### Crystals of space group Pmmm that contain platinum: calculated longitudinal speed of sound, shear modulus and lattice parameter a

Listed below are the calculated longitudinal speed of sound, shear modulus and lattice parameter a of 17 crystals of space group Pmmm that contain platinum. All values come from EAM calculations carried out in LAMMPS 22 Jul 2025.

| crystal | longitudinal speed of sound (km/s) | shear modulus (GPa) | a (Å) |
|---|---|---|---|
| Fe5Ni4Pt | 4.6 | 49 | 2.53 |
| FeCo2Pt | 4.3 | 48 | 2.55 |
| Co2CuPt | 4.3 | 53 | 2.57 |
| Fe2PdPt | 4.5 | 58 | 2.66 |
| Fe3Pd4Pt | 4.7 | 61 | 2.68 |
| FePd2Pt | 4.7 | 64 | 2.68 |
| FePt2Mo | 4.3 | 59 | 2.72 |
| PdPt3 | 4.4 | 64 | 2.75 |
| Ag3Pt | 3.8 | 42 | 2.79 |
| Fe2CoNi3Pt2 | 4.5 | 54 | 3.58 |
| CoNiPdPt | 4.6 | 59 | 3.59 |
| FeCoPdPt | 4.7 | 60 | 3.61 |
| Co2Ni4PdPt | 4.8 | 61 | 3.62 |
| Co3Ni7PdPt | 5.0 | 66 | 3.63 |
| CoNiCuPt | 4.5 | 59 | 3.63 |
| Fe2CoNi2Pt3 | 4.1 | 46 | 3.71 |
| Fe2Ni2PdPt3 | 4.3 | 54 | 3.79 |

As a general tendency, the longitudinal speed of sound is higher where the shear modulus is higher. An exception is found in FePt2Mo and Fe5Ni4Pt: although the shear modulus of FePt2Mo is higher (59 GPa against 49 GPa), its longitudinal speed of sound is lower than that of Fe5Ni4Pt (4.3 km/s against 4.6 km/s). Similarly, PdPt3 and CoNiPdPt do not conform. The shear modulus of PdPt3, 64 GPa, is higher than the 59 GPa of CoNiPdPt. Even so, the longitudinal speed of sound of PdPt3 (4.4 km/s) is lower than that of CoNiPdPt (4.6 km/s). For the 9 crystals that contain palladium, the shear modulus averages 61 GPa. The other crystals average 51 GPa. The shear modulus ranges from 42 GPa for Ag3Pt to 66 GPa for Co3Ni7PdPt.